The formation energy, lattice parameter a and density shown below were computed for 10 crystals of space group P3m1 that contain carbon using PET-OMAD-S in UPET. The column for mean atomic mass is derived from the chemical formula rather than from the calculations.

```
crystal     mean atomic mass (u)  formation energy (eV/atom)  a (Å)  density (g/cm³)
MoSi4C5                    26.83                      -0.037  3.077             4.13
Si4SnC5                    29.11                       0.041  3.174             4.24
Si3Ge4C                    48.35                       0.302  3.735             4.26
Si5Ge2SnC4                 37.70                       0.284  3.368             4.39
ZrSi3SnC3                  41.28                       0.272  3.192             4.79
Si4PbC5                    37.96                       0.240  3.192             5.38
TiMoC2                     41.96                      -0.098  3.550             5.97
TaNbC2                     74.47                      -0.662  3.144            11.25
TiTaWC3                    74.78                      -0.547  3.086            11.99
TaWC2                      97.20                       0.266  3.296            12.22
```

In terms of lattice parameter a, the table spans from MoSi4C5, at 3.077 Å, up to Si3Ge4C, at 3.735 Å. Crystals with a larger lattice parameter a tend to have a higher formation energy as well.

An example of an exception is provided by TiMoC2 and ZrSi3SnC3. The lattice parameter a is larger for TiMoC2 (3.550 Å) than for ZrSi3SnC3 (3.192 Å), but the formation energy is lower for TiMoC2, at -0.098 eV/atom against 0.272 eV/atom. The crystals MoSi4C5 and TiTaWC3 have nearly the same lattice parameter a, 3.077 Å and 3.086 Å, yet their formation energies differ clearly, at -0.037 eV/atom and -0.547 eV/atom.